Minimum direct gap, mean nearest-neighbour distance and ionisation energy of films that contain antimony

This entry lists 6 films that contain antimony together with their minimum direct gap, mean nearest-neighbour distance and ionisation energy, which I obtained from PBE+D3(BJ) calculations in SIESTA.

| crystal | crystal structure | film | minimum direct gap (eV) | mean nearest-neighbour distance (Å) | ionisation energy (eV) |
|---|---|---|---|---|---|
| Ba2AgSb(110) | Heusler | 14.8 Å | 0.472 | 3.5175 | 2.357 |
| AlGaSbAs(11-20) | P3m1 | 4.2 Å | 1.664 | 2.4996 | 5.249 |
| Ba2LaSbO6(010) | C2/m | 12.1 Å | 2.316 | 2.1994 | 4.604 |
| MgSiSb2(010) | Pna2_1 | 13.5 Å | 1.011 | 2.6326 | 4.742 |
| AlInBiSb(11-20) | R3m | 4.6 Å | 1.291 | 2.7390 | 4.486 |
| GaInSb2(11-20) | P3m1 | 4.5 Å | 1.354 | 2.7003 | 4.903 |

In this set the mean nearest-neighbour distance is smallest for Ba2LaSbO6(010) (2.1994 Å) and largest for Ba2AgSb(110) (3.5175 Å). As a rule, a larger minimum direct gap goes with a smaller mean nearest-neighbour distance in this table. An exception I find is AlInBiSb(11-20), whose minimum direct gap (1.291 eV) is larger than that of MgSiSb2(010) (1.011 eV) while its mean nearest-neighbour distance (2.7390 Å) is larger than that of MgSiSb2(010) (2.6326 Å).